Sheets that contain cadmium: band gap, ionisation energy and electron affinity

The table lists the band gap, ionisation energy and electron affinity of 8 sheets that contain cadmium. The values were calculated with WC in GPAW 26.7.0. Structure relaxation was done earlier, with PBEsol.

```
crystal     band gap (eV)  ionisation energy (eV)  electron affinity (eV)
CdBi2S4              1.02                     6.2                    5.15
CdBiSe2Cl            0.72                     5.6                    4.89
CdBiClO2             3.22                     6.7                    3.43
MnCdCl4              2.07                     6.2                    4.16
CdS                  0.75                     5.2                    4.47
CdBiS2Cl             1.20                     5.8                    4.63
MnCdBr4              1.80                     5.9                    4.10
MnCdBr2Cl2           1.98                     6.1                    4.11
```

Among these crystals, the ionisation energy is highest for CdBiClO2 and lowest for CdS. The values are 6.7 eV and 5.2 eV. Crystals with a higher ionisation energy mostly have a larger band gap as well. Compare CdBi2S4 and MnCdBr4. The ionisation energy is 6.2 eV for CdBi2S4 and 5.9 eV for MnCdBr4. The band gap is 1.02 eV for CdBi2S4 and 1.80 eV for MnCdBr4. So CdBi2S4 has the higher ionisation energy but the smaller band gap.